Here are 17 crystals that contain tellurium together with their mean nearest-neighbour distance, formation energy and band gap. These values are calculated, not measured: the method is TPSS, and the program is VASP.

```json
[
  {"crystal": "MgSn2TeO6", "structure": "Fm-3m", "mean nearest-neighbour distance (Å)": 2.1163, "formation energy (eV/atom)": -1.44, "band gap (eV)": 2.11},
  {"crystal": "HfTeF2", "structure": "P4/mmm", "mean nearest-neighbour distance (Å)": 2.2430, "formation energy (eV/atom)": -2.47, "band gap (eV)": 0.19},
  {"crystal": "Hf2TeN2", "structure": "P-3m1", "mean nearest-neighbour distance (Å)": 2.3361, "formation energy (eV/atom)": -1.49, "band gap (eV)": 0.00},
  {"crystal": "Al2TeS2", "structure": "I4_1md", "mean nearest-neighbour distance (Å)": 2.3464, "formation energy (eV/atom)": -0.91, "band gap (eV)": 2.85},
  {"crystal": "Ga2TeS2", "structure": "I4_1md", "mean nearest-neighbour distance (Å)": 2.3647, "formation energy (eV/atom)": -0.59, "band gap (eV)": 2.24},
  {"crystal": "Li3NbTe2S2", "structure": "Cmm2", "mean nearest-neighbour distance (Å)": 2.4556, "formation energy (eV/atom)": -0.92, "band gap (eV)": 1.88},
  {"crystal": "Zn4TeSe3", "structure": "P-43m", "mean nearest-neighbour distance (Å)": 2.5104, "formation energy (eV/atom)": -0.59, "band gap (eV)": 1.18},
  {"crystal": "Zn3Te2Se", "structure": "Imm2", "mean nearest-neighbour distance (Å)": 2.5290, "formation energy (eV/atom)": -0.49, "band gap (eV)": 1.23},
  {"crystal": "In2TeS2", "structure": "I4_1md", "mean nearest-neighbour distance (Å)": 2.5539, "formation energy (eV/atom)": -0.48, "band gap (eV)": 1.69},
  {"crystal": "ZnHgTeSe", "structure": "R3m", "mean nearest-neighbour distance (Å)": 2.6275, "formation energy (eV/atom)": -0.28, "band gap (eV)": 0.00},
  {"crystal": "Cd3TeSeS", "structure": "P3m1", "mean nearest-neighbour distance (Å)": 2.6580, "formation energy (eV/atom)": -0.51, "band gap (eV)": 0.20},
  {"crystal": "Cd3Te2Se", "structure": "Imm2", "mean nearest-neighbour distance (Å)": 2.7466, "formation energy (eV/atom)": -0.47, "band gap (eV)": 0.67},
  {"crystal": "Hg3Te2Se", "structure": "Imm2", "mean nearest-neighbour distance (Å)": 2.7729, "formation energy (eV/atom)": -0.14, "band gap (eV)": 0.00},
  {"crystal": "Ge5Te3Se2", "structure": "R-3m", "mean nearest-neighbour distance (Å)": 2.9158, "formation energy (eV/atom)": -0.15, "band gap (eV)": 0.33},
  {"crystal": "Al2TeSe", "structure": "P4/mmm", "mean nearest-neighbour distance (Å)": 2.9611, "formation energy (eV/atom)": 0.00, "band gap (eV)": 0.00},
  {"crystal": "Ga2TeSe", "structure": "P4/mmm", "mean nearest-neighbour distance (Å)": 3.0170, "formation energy (eV/atom)": -0.08, "band gap (eV)": 0.00},
  {"crystal": "In2TeSe", "structure": "P4/mmm", "mean nearest-neighbour distance (Å)": 3.1869, "formation energy (eV/atom)": -0.19, "band gap (eV)": 0.00}
]
```

- Now compare formation energy with mean nearest-neighbour distance. On the whole, the crystals with a higher formation energy are also the ones whose mean nearest-neighbour distance is larger.
- Compare In2TeS2 and Cd3TeSeS. In2TeS2 has the higher formation energy, -0.48 eV/atom against -0.51 eV/atom. But its mean nearest-neighbour distance, 2.5539 Å, is smaller than the 2.6580 Å of Cd3TeSeS.
- The highest formation energy in the table belongs to Al2TeSe (0.00 eV/atom). The lowest belongs to HfTeF2 (-2.47 eV/atom).
- Going down the group in the series Al2TeSe 0.00 eV/atom, Ga2TeSe -0.08 eV/atom, In2TeSe -0.19 eV/atom, the formation energy drops steadily from one crystal to the next.
- Among the crystals, 10 contain selenium. Their formation energy averages -0.29 eV/atom, and that of the other crystals averages -1.19 eV/atom.